**Table of lattice parameter a and band gap on the k-point mesh for crystals of space group Imma that contain fluorine**

Calculations with PBE+U in VASP gave lattice parameter a and band gap on the k-point mesh for 11 crystals of space group Imma that contain fluorine, as tabulated below. Zero stands for any gap under 0.1 eV.

| crystal | a (Å) | gap on the k-point mesh (eV) |
|---|---|---|
| NaLiFeF4 | 6.370 | 3.30 |
| CsFeNiF5 | 6.568 | 3.09 |
| CsAlFeF6 | 7.252 | 4.09 |
| KCdCoF6 | 7.370 | 1.98 |
| CsCrNiF6 | 7.376 | 3.71 |
| CsVMnF6 | 7.617 | 2.35 |
| Li2FePdF7 | 7.620 | 0.65 |
| VTlAg2F7 | 7.633 | 0.00 |
| MnTl2NiF7 | 7.777 | 1.44 |
| ZnTl2FeF7 | 7.789 | 2.87 |
| K2Mn2F7 | 7.846 | 0.24 |

At the top of the lattice parameter a range is K2Mn2F7 with 7.846 Å. At the bottom is NaLiFeF4 with 6.370 Å. In most pairs of crystals, the one with the larger lattice parameter a has the smaller band gap on the k-point mesh. ZnTl2FeF7 and Li2FePdF7 do not fit this pattern. Lattice parameter a is larger for ZnTl2FeF7 (7.789 Å against 7.620 Å), while its band gap on the k-point mesh is larger (2.87 eV against 0.65 eV). Averaged over the 3 crystals that contain manganese, lattice parameter a is 7.747 Å. Over the other crystals it is 7.247 Å. For CsVMnF6 and Li2FePdF7, lattice parameter a is nearly equal at 7.617 Å and 7.620 Å, while band gap on the k-point mesh differs clearly, 2.35 eV against 0.65 eV.